The values of maximum shift of a host atom and density of states near the Fermi level below were calculated, not measured. They cover 12 point defects in crystals that contain strontium and were obtained with PBEsol in VASP.

| crystal | crystal structure | defect | max. shift of a host atom (Å) | DOS within 0.4 eV of the Fermi level (states/eV per atom) |
|---|---|---|---|---|
| SrCd2Sb2 | P-3m1 | Sr-on-Cd antisite, cell of 30 atoms | 0.18 | 0.0 |
| SrCuP | P6_3/mmc | Sr vacancy, cell of 23 atoms | 0.07 | 0.2 |
| SrSnP | P4/nmm | Sn interstitial, cell of 25 atoms | 1.26 | 0.2 |
| Sr2TiNbO6 | P4/mmm | O vacancy (next to 2 Nb), cell of 29 atoms | 0.14 | 0.3 |
| SrCu2Sb2 | P4/nmm | Sr interstitial, cell of 31 atoms | 2.52 | 0.3 |
| Sr2TiTaO6 | P4/mmm | O vacancy (next to 2 Ti), cell of 29 atoms | 0.08 | 0.3 |
| SrGa2 | P6/mmm | O interstitial, cell of 25 atoms | 0.22 | 0.4 |
| SrYPb6 | Fm-3m | Sr-on-Y antisite, cell of 32 atoms | 0.06 | 0.4 |
| Sr2Lu2P2C | P-6m2 | C-on-P antisite, −0.75% biaxial strain in the (0001) plane, cell of 28 atoms | 0.17 | 0.5 |
| Sr5Si2Se | P4/mmm | Si vacancy, cell of 31 atoms | 0.48 | 0.6 |
| SrCo2P2 | I4/mmm | P-on-Co antisite, cell of 25 atoms | 0.40 | 0.6 |
| Ba3Sr | P6_3/mmc | N interstitial, cell of 25 atoms | 0.43 | 1.6 |

For the maximum shift of a host atom, the Sr-on-Y antisite in SrYPb6 marks the low end of the table and the Sr interstitial in SrCu2Sb2 the high end. Knowing the density of states near the Fermi level of a crystal here says little about its maximum shift of a host atom.